In the table, 7 point defects in crystals that contain sulfur are listed together with their outward shift of the neighbours and density of states near the Fermi level, obtained from PBE calculations performed in VASP.

\begin{tabular}{lrrrr}
\hline
crystal & crystal structure & defect & mean outward shift of neighbours (Å) & DOS within 0.4 eV of the Fermi level (states/eV per atom) \\
\hline
CuAgAs2S2 & Pmn2\_1 & Cu-on-Ag antisite, cell of 24 atoms & -0.2 & 0.097 \\
Ni3S4 & Fd-3m & S vacancy, cell of 27 atoms & 0.2 & 0.587 \\
Hf2CS & R-3m & Hf-on-S antisite, cell of 28 atoms & 0.0 & 0.389 \\
Re3MoTe4S4 & R3m & Mo-on-Te antisite (next to 3 Re), cell of 24 atoms & 0.0 & 0.299 \\
NiS & NiAs type & S-on-Ni antisite, cell of 36 atoms & 0.1 & 0.743 \\
Li2CuS2 & P-4m2 & Cu vacancy, cell of 29 atoms & 0.3 & 0.569 \\
Co2CuS4 & spinel & Co-on-Cu antisite, cell of 28 atoms & -0.1 & 0.536 \\
\hline
\end{tabular}

The smallest outward shift of the neighbours was calculated for the Cu-on-Ag antisite in CuAgAs2S2, -0.2 Å, whereas the Cu vacancy in Li2CuS2 reaches the largest outward shift of the neighbours in the set, 0.3 Å. A broad positive relation between outward shift of the neighbours and density of states near the Fermi level is observed: a larger outward shift of the neighbours mostly goes with a higher density of states near the Fermi level. Compare the Cu vacancy in Li2CuS2 and the S-on-Ni antisite in NiS: the outward shift of the neighbours is larger for the Cu vacancy in Li2CuS2 (0.3 Å against 0.1 Å), whereas the density of states near the Fermi level of the Cu vacancy in Li2CuS2 is lower (0.569 states/eV per atom against 0.743 states/eV per atom). This does not follow the tendency.